# Point defects in crystals that contain zinc: calculated density of states near the Fermi level and distance to the site's neighbours

We calculated the density of states near the Fermi level and distance to the site's neighbours for 8 point defects in crystals that contain zinc and collected the results in the table below. The method was r2SCAN, and the program was VASP.

```json
[
  {"crystal": "MgZn2", "crystal structure": "cubic Laves", "defect": "Sc-doped, cell of 24 atoms", "DOS within 0.4 eV of the Fermi level (states/eV per atom)": 0.29, "mean distance to neighbours (Å)": 3.0379},
  {"crystal": "HfZn2", "crystal structure": "cubic Laves", "defect": "Mo-doped, cell of 24 atoms", "DOS within 0.4 eV of the Fermi level (states/eV per atom)": 0.81, "mean distance to neighbours (Å)": 2.9860},
  {"crystal": "ZnAu", "crystal structure": "CsCl type", "defect": "6.25% In", "DOS within 0.4 eV of the Fermi level (states/eV per atom)": 0.22, "mean distance to neighbours (Å)": 2.8497},
  {"crystal": "Zn3Al5", "crystal structure": "P2/m", "defect": "16.7% Mg", "DOS within 0.4 eV of the Fermi level (states/eV per atom)": 0.32, "mean distance to neighbours (Å)": 2.8434},
  {"crystal": "Y2Zn17", "crystal structure": "R-3m", "defect": "2.94% Ni", "DOS within 0.4 eV of the Fermi level (states/eV per atom)": 0.28, "mean distance to neighbours (Å)": 2.7748},
  {"crystal": "ZnCu", "crystal structure": "CsCl type", "defect": "Mg-doped, cell of 32 atoms", "DOS within 0.4 eV of the Fermi level (states/eV per atom)": 0.25, "mean distance to neighbours (Å)": 2.5989},
  {"crystal": "BaZn2As2", "crystal structure": "I4/mmm", "defect": "P-doped, cell of 25 atoms", "DOS within 0.4 eV of the Fermi level (states/eV per atom)": 0.03, "mean distance to neighbours (Å)": 2.4731},
  {"crystal": "ZnGeH6", "crystal structure": "R-3", "defect": "Cu-doped, cell of 32 atoms", "DOS within 0.4 eV of the Fermi level (states/eV per atom)": 0.09, "mean distance to neighbours (Å)": 1.6492}
]
```

The distance to the site's neighbours was largest for Sc-doped MgZn2 at 3.0379 Å and smallest for Cu-doped ZnGeH6 at 1.6492 Å. As a rule, a larger distance to the site's neighbours went along with a higher density of states near the Fermi level in this table. The rule was a tendency, and it had exceptions. The trend did not hold for every pair. ZnAu with 6.25% In had the larger distance to the site's neighbours (2.8497 Å against 2.7748 Å), yet its density of states near the Fermi level (0.22 states/eV per atom) was lower than that of Y2Zn17 with 2.94% Ni (0.28 states/eV per atom). Sc-doped MgZn2 and Mo-doped HfZn2 had nearly the same distance to the site's neighbours (3.0379 Å and 2.9860 Å), but their density of states near the Fermi level differed clearly: 0.29 states/eV per atom against 0.81 states/eV per atom.